### Calculated ionisation energy, electron affinity and band gap for single layers

Below are the ionisation energy, electron affinity and band gap for 6 single layers. All values were calculated with AM05 using Quantum ESPRESSO 7.5. The crystal structures were relaxed beforehand with PBE, a different method from the one used for these values.

| crystal | ionisation energy (eV) | electron affinity (eV) | band gap (eV) |
|---|---|---|---|
| CaMgCl4 | 8.132 | 2.7 | 5.425 |
| MoS2 | 5.898 | 4.2 | 1.665 |
| MoSe2 | 5.296 | 3.8 | 1.456 |
| PtSnS4 | 6.036 | 4.8 | 1.224 |
| Bi2Te3 | 5.295 | 4.2 | 1.046 |
| Sb2Te3 | 4.906 | 4.2 | 0.724 |

For the ionisation energy, the extremes are CaMgCl4 at 8.132 eV and Sb2Te3 at 4.906 eV. In most cases, a crystal with a larger band gap also has a higher ionisation energy. MoS2 goes against this tendency. Its band gap is larger than that of PtSnS4 (1.665 eV against 1.224 eV), yet its ionisation energy, 5.898 eV, is lower than the 6.036 eV of PtSnS4.